# Results for aluminium-doped crystals that contain nitrogen: distance to the site's neighbours, substitution energy and change in volume per atom

Here we collect 9 aluminium-doped crystals that contain nitrogen and their distance to the site's neighbours, substitution energy and change in volume per atom. Every value was calculated with SevenNet-l3i5, using SevenNet.

```
crystal    crystal structure                      defect  mean distance to neighbours (Å)  substitution energy (eV)  change in volume (%)
YScInN3                 I4mm  Al-doped, cell of 30 atoms                            2.299                     2.382                 −0.37
Si3Ge9N16                 P1  Al-doped, cell of 28 atoms                            1.866                    −1.286                  0.54
Si3N4                  Fd-3m  Al-doped, cell of 28 atoms                            1.878                     0.274                  1.26
Sc2InN3                P-3m1  Al-doped, cell of 36 atoms                            2.148                    −2.306                 −2.17
ScTiN2                P4/mmm  Al-doped, cell of 32 atoms                            2.082                     1.692                 −1.53
Si3Ge3N8                P31c  Al-doped, cell of 28 atoms                            1.864                    −1.291                  0.53
YGa2N3                  P3m1  Al-doped, cell of 24 atoms                            1.966                    −1.648                 −0.71
Ge3Sn3N8                R-3m  Al-doped, cell of 28 atoms                            2.062                    −2.989                 −3.55
Y2CN2O2             P6_3/mmc  Al-doped, cell of 42 atoms                            1.727                     2.882                  2.78
```

Of all crystals in the table, Al-doped Y2CN2O2 has the highest substitution energy (2.882 eV) and Al-doped Ge3Sn3N8 the lowest substitution energy (−2.989 eV). There is a rough trend that the change in volume per atom is larger where the substitution energy is higher. Al-doped ScTiN2 and Al-doped Si3Ge3N8 go the other way. Although the substitution energy of Al-doped ScTiN2 (1.692 eV) is higher than that of Al-doped Si3Ge3N8 (−1.291 eV), the change in volume per atom of Al-doped ScTiN2 (−1.53 %) is smaller than that of Al-doped Si3Ge3N8 (0.53 %). For the defect energies, atoms are exchanged with the pure elements, and the defects carry no charge.